### Calculated effective hole mass, minimum direct gap and effective electron mass of crystals that contain zinc

Below are 9 crystals that contain zinc, each with its effective hole mass, minimum direct gap and effective electron mass as calculated with TASK in GPAW 26.7.0. All calculations use structures relaxed beforehand with PBEsol.

| crystal | hole mass (mₑ) | minimum direct gap (eV) | electron mass (mₑ) |
|---|---|---|---|
| ZnHgSe2 (P3m1) | 0.3 | 1.0 | 0.10 |
| Zn2HgTe2Se (I-4m2) | 0.2 | 1.3 | 0.11 |
| MgZnCdTe3 (P3m1) | 0.4 | 2.3 | 0.17 |
| ZnHgS2 (P3m1) | 0.5 | 1.7 | 0.17 |
| ZnCd2SeS2 (Imm2) | 0.4 | 2.6 | 0.19 |
| MgZnSe2 (R3m) | 0.5 | 3.3 | 0.20 |
| Zn4Te2SeS (Amm2) | 0.3 | 2.3 | 0.21 |
| ZnS (zinc blende) | 0.4 | 3.9 | 0.24 |
| ZnCdSn2O6 (R3) | 2.6 | 2.9 | 0.25 |

ZnHgSe2 marks the lower end of the minimum direct gap values with 1.0 eV, and ZnS the upper end with 3.9 eV. A larger effective electron mass tends to go with a larger minimum direct gap in this table.

The tendency does not hold between Zn4Te2SeS and ZnCd2SeS2: the effective electron mass is 0.21 mₑ for Zn4Te2SeS and 0.19 mₑ for ZnCd2SeS2, but the minimum direct gap is 2.3 eV for Zn4Te2SeS and 2.6 eV for ZnCd2SeS2, so Zn4Te2SeS has the smaller minimum direct gap. Averaged over the 3 crystals that contain mercury, the minimum direct gap is 1.3 eV, compared with 2.9 eV for the rest.